**Computed band gap and mean nearest-neighbour distance of selected crystals of space group I-4m2 that contain phosphorus**

Listed here are 6 crystals of space group I-4m2 that contain phosphorus together with their band gap and mean nearest-neighbour distance, each obtained from an rSCAN calculation in VASP.

```json
[
  {"crystal": "Y2AsPO8", "band gap (eV)": 5.12, "mean nearest-neighbour distance (Å)": 1.7294},
  {"crystal": "AlGa2P3", "band gap (eV)": 1.90, "mean nearest-neighbour distance (Å)": 2.3615},
  {"crystal": "Ga5AsP4", "band gap (eV)": 1.74, "mean nearest-neighbour distance (Å)": 2.3727},
  {"crystal": "Al5As2P3", "band gap (eV)": 1.76, "mean nearest-neighbour distance (Å)": 2.3975},
  {"crystal": "AlIn2P3", "band gap (eV)": 1.77, "mean nearest-neighbour distance (Å)": 2.4653},
  {"crystal": "AlIn2Sb2P", "band gap (eV)": 0.58, "mean nearest-neighbour distance (Å)": 2.6372}
]
```

Taken as a whole, the table shows a tendency for the mean nearest-neighbour distance to be smaller in crystals whose band gap is larger. For AlIn2P3 (band gap 1.77 eV, mean nearest-neighbour distance 2.4653 Å) and Ga5AsP4 (band gap 1.74 eV, mean nearest-neighbour distance 2.3727 Å), the tendency fails: the larger band gap belongs to AlIn2P3, yet its mean nearest-neighbour distance is larger. For the 3 crystals in the table that contain arsenic, the mean band gap comes to 2.87 eV. The remaining crystals have a mean of 1.42 eV. Of all entries, AlIn2Sb2P has the smallest band gap at 0.58 eV, and Y2AsPO8 the largest at 5.12 eV.